**Table of density and refractive index for crystals that contain oxygen**

The table lists the density and refractive index of 7 crystals that contain oxygen, calculated with PBEsol in VASP.

```
crystal    structure  density (g/cm³)  long-wavelength refractive index
LuNbO4         P-4m2             8.30                             2.567
RbNaTa2O6       Amm2             7.42                             2.355
TiSn3O8         Immm             6.24                             2.272
LiIO4         I4_1/a             4.56                             2.033
SiGeO4        Pmn2_1             5.28                             1.970
CdSeO4        Pmn2_1             5.19                             1.917
MgO            Pm-3n             2.30                             1.619
```

At 8.30 g/cm³, the density of LuNbO4 is the highest in the table. That of MgO, 2.30 g/cm³, is the lowest. The refractive index and the density tend to rise together. Compare LiIO4 with SiGeO4: the refractive index is 2.033 and 1.970 respectively, so LiIO4 has the higher refractive index, yet its density is lower (4.56 g/cm³ against 5.28 g/cm³).